**Calculated maximum atomic spin moment, maximum gap near the Fermi level and change in volume per atom of point defects in crystals that contain oxygen**

Listed here are the maximum atomic spin moment, maximum gap near the Fermi level and change in volume per atom of 11 point defects in crystals that contain oxygen, as obtained from PBEsol calculations run in the unnamed plane-wave code.

| crystal | crystal structure | defect | max. spin moment of an atom (μB) | max. gap near the Fermi level (eV) | change in volume (%) |
|---|---|---|---|---|---|
| HfO2 | P2_1/c | 12.5% Cd | 0.4 | 3.97 | 2.09 |
| NbVO5 | Cc | 3.33% N | 0.5 | 1.02 | 0.31 |
| LiTaO3 | R3c | Sc-doped, cell of 70 atoms | 0.4 | 3.66 | 0.70 |
| SiO2 | P4_12_12 | Zn-doped, cell of 24 atoms | 0.3 | 5.08 | 2.14 |
| CaSeO4 | I4_1/a | N-doped, cell of 24 atoms | 0.5 | 2.01 | 0.88 |
| LaYTa2O8 | C2 | Mo-doped, cell of 48 atoms | 0.4 | 2.65 | -0.07 |
| GeO2 | P4_12_12 | F-doped, cell of 24 atoms | 0.1 | 1.92 | 4.79 |
| MgZnSi2O6 | R3 | 12.5% V | 0.8 | 2.29 | 1.53 |
| BSbO4 | I4_1/amd | 25% Mo | 0.5 | 1.54 | -0.79 |
| MgSiO3 | C2/c | Sb-doped, cell of 60 atoms | 0.2 | 2.42 | 2.57 |
| ZrO2 | Pca2_1 | 12.5% Ca | 0.4 | 3.64 | 3.10 |

- There is a tendency for the change in volume per atom to be smaller when the maximum atomic spin moment is larger.
- Compare MgZnSi2O6 with 12.5% V with Mo-doped LaYTa2O8. The maximum atomic spin moment of MgZnSi2O6 with 12.5% V is larger (0.8 μB against 0.4 μB), while its change in volume per atom is larger (1.53 % against -0.07 %), contrary to the tendency.
- Of the crystals in the table, F-doped GeO2 has the largest change in volume per atom (4.79 %) and BSbO4 with 25% Mo the smallest (-0.79 %).